The table below gives the maximum atomic spin moment and density of states near the Fermi level for 9 films with (110) faces. All numbers come from PBE calculations run in FLEUR. The structures used here come from an earlier relaxation with PBEsol.

| crystal | crystal structure | film | max. spin moment of an atom (μB) | DOS within 0.2 eV of the Fermi level (states/eV per atom) |
|---|---|---|---|---|
| MnRh2Ge(110) | Heusler | 8.5 Å | 3.83 | 0.59 |
| MnZn(110) | CsCl type | 8.3 Å | 3.26 | 0.90 |
| FePt(110) | P4/mmm | 7.6 Å | 3.09 | 1.09 |
| MnGa(110) | P4/mmm | 11.3 Å | 3.02 | 0.65 |
| HfFeCo2(110) | – | 9 Å, Fe at the surface | 2.94 | 0.85 |
| FeCo(110) | – | 8 Å, Co at the surface | 2.85 | 0.67 |
| Co(110) | fcc | 11.0 Å | 1.86 | 1.15 |
| TiTa2(110) | – | 14 Å, Ti at the surface | 0.62 | 1.53 |
| Nb2Cr3Co5(110) | – | 9 Å, Nb at the surface | 0.00 | 1.31 |

The maximum atomic spin moment ranges from 0.00 μB for Nb2Cr3Co5(110) to 3.83 μB for MnRh2Ge(110). In most cases, a higher density of states near the Fermi level goes with a smaller maximum atomic spin moment. Comparing FePt(110) and FeCo(110) shows an exception. The density of states near the Fermi level is higher for FePt(110) (1.09 states/eV per atom) than for FeCo(110) (0.67 states/eV per atom). The maximum atomic spin moment, however, is larger for FePt(110) (3.09 μB) than for FeCo(110) (2.85 μB). Of the crystals in the table, 3 contain manganese. Their mean maximum atomic spin moment is 3.37 μB. The mean maximum atomic spin moment of all others is 1.89 μB.